## Young's modulus, longitudinal speed of sound and elastic constant C13 of crystals of three elements

Below you'll find Young's modulus, longitudinal speed of sound and elastic constant C13 of 18 crystals of three elements, as calculated with MACE-MPA-0+D3(BJ) in MACE 0.3.16. Unlike the other columns, the mean atomic mass follows from the formula alone.

```
crystal   structure  Young's modulus (GPa)  mean atomic mass (u)  longitudinal speed of sound (km/s)  C13 (GPa)
YGaO3           R32                 166.48                  41.3                                6.67        120
YAlO3           R-3                 189.79                  32.8                                7.54        101
ZnHgSe2         R3m                  41.87                 106.0                                3.30         38
ScInN2          R3m                 115.61                  46.9                                5.98         84
Hg4Te3Se        R3m                  33.60                 158.0                                2.69         26
Ga3BP4          R3m                 110.97                  43.0                                6.18         56
NbInC2       P6_3mc                 100.45                  57.9                                5.13         79
CaMg2Bi2      P-3m1                  57.51                 101.3                                3.50         25
BeSnAs2         R3m                  80.27                  69.4                                4.62         38
Sc4AlN5        R-3m                 393.49                  27.7                               10.10         97
ZnHgS2          R3m                  55.38                  82.5                                3.90         45
Si5PbN8        R-3m                 430.38                  32.8                                9.14        100
GaInO3          R3c                 195.84                  46.5                                6.27        103
Sc4GaN5        R-3m                 358.20                  32.0                                9.17        100
ScGaO3          R-3                 202.54                  32.5                                7.63        120
Ga6SbAs5       P3m1                  83.61                  76.2                                4.61         39
ScInO3          R-3                 188.10                  41.6                                6.88        111
Rb3AuO2        R-3c                  25.90                  80.9                                2.78         22
```

Crystals with a higher Young's modulus mostly have a higher longitudinal speed of sound as well, though not in every case. Not every crystal follows the trend. For GaInO3 the Young's modulus is 195.84 GPa, higher than the 188.10 GPa of ScInO3, and still its longitudinal speed of sound (6.27 km/s) is lower than that of ScInO3 (6.88 km/s). If you take the 4 crystals that contain nitrogen, their Young's modulus averages 324.42 GPa, while the rest come to 109.45 GPa. The highest Young's modulus in the table belongs to Si5PbN8 at 430.38 GPa, and the lowest to Rb3AuO2 at 25.90 GPa.